Computed distance to the site's neighbours and change in volume per atom for a set of point defects in crystals that contain copper

We calculated the distance to the site's neighbours and change in volume per atom of 10 point defects in crystals that contain copper at the PET-OMat-S level with UPET. The values are listed in the table below.

```
crystal	crystal structure	defect	mean distance to neighbours (Å)	change in volume (%)
ZnCu2GeS4	Pmn2_1	Cl-doped, cell of 32 atoms	2.5515	1.90
CaCuAs	P6_3/mmc	Te-doped, cell of 24 atoms	2.5815	2.56
Mn3CuAs2	P4mm	25% P	2.4813	-2.50
GaCuSe2	I-42d	10% Si	2.3641	-0.15
Cu2SeS	P3m1	11.1% Sb	2.5652	0.87
YZnCuP2	P3m1	Hf-doped, cell of 30 atoms	3.0213	-1.46
Al2NiCu	Cm	16.7% Fe	2.6487	-0.48
MgTiCu2	P4/mmm	25% Ta	2.6624	0.27
Cu2ZnSnS4	I-4	Sb-doped, −1.6% biaxial strain in the (001) plane, cell of 32 atoms	2.6486	2.28
Cu2ZnSnSe4	I-4	Li-doped, cell of 40 atoms	2.5136	-1.50
```

We find no consistent trend linking the change in volume per atom to the distance to the site's neighbours among the entries listed.